**Results for crystals of space group P-43m: longitudinal speed of sound, volume per atom and Poisson's ratio**

We calculated the longitudinal speed of sound, volume per atom and Poisson's ratio of 9 crystals of space group P-43m. The calculations used PBEsol and were run in GPAW.

```
crystal   longitudinal speed of sound (km/s)  volume per atom (Å³)  Poisson's ratio
K7NaS4                                  4.26                 31.49            0.307
In4SbAs3                                3.88                 29.57            0.302
Zn3HgTe4                                3.46                 29.31            0.312
Cd3HgSe4                                3.41                 28.27            0.368
Al4SbAs3                                5.45                 24.42            0.270
Ga4SbAs3                                4.63                 24.38            0.258
Ga3InAs4                                4.53                 24.21            0.263
Mn4Se3S                                 3.52                 23.49            0.341
Cu4BrCl3                                4.00                 19.52            0.416
```

The Poisson's ratio and the longitudinal speed of sound tend to move in opposite directions. A higher Poisson's ratio usually comes with a lower longitudinal speed of sound. Cu4BrCl3 and Zn3HgTe4 break the tendency. With 0.416, Cu4BrCl3 has a higher Poisson's ratio than Zn3HgTe4, which has 0.312. Yet the longitudinal speed of sound of Cu4BrCl3, 4.00 km/s, is higher than that of Zn3HgTe4, 3.46 km/s. The mean Poisson's ratio is 0.273 for the 4 crystals that contain arsenic, and 0.349 for the others. Only one element differs along Al4SbAs3 0.270, Ga4SbAs3 0.258, In4SbAs3 0.302, each time one row further down the group. The Poisson's ratio goes up at some steps and down at others.